Results for crystals of space group P-6m2: effective hole mass, volume per atom and density

Calculations with PBEsol in GPAW 26.7.0 yield the effective hole mass, volume per atom and density of 6 crystals of space group P-6m2, which the table collects.

| crystal | hole mass (mₑ) | volume per atom (Å³) | density (g/cm³) |
|---|---|---|---|
| BaLiBi | 0.075 | 32.6 | 6.0 |
| KZnSb | 0.125 | 30.6 | 4.1 |
| KZnAs | 0.156 | 25.9 | 3.8 |
| La2Se2S | 0.416 | 33.9 | 4.6 |
| LiScSe2 | 0.579 | 23.6 | 3.7 |
| MgZnO2 | 1.007 | 11.2 | 4.5 |

The volume per atom and the effective hole mass mostly move in opposite directions: crystals with a larger volume per atom usually show a smaller effective hole mass. La2Se2S and KZnSb depart from this pattern. The volume per atom is larger for La2Se2S (33.9 Å³) than for KZnSb (30.6 Å³), yet the effective hole mass of La2Se2S, at 0.416 mₑ, is larger than the 0.125 mₑ found for KZnSb. The largest volume per atom in the table belongs to La2Se2S, the smallest volume per atom to MgZnO2.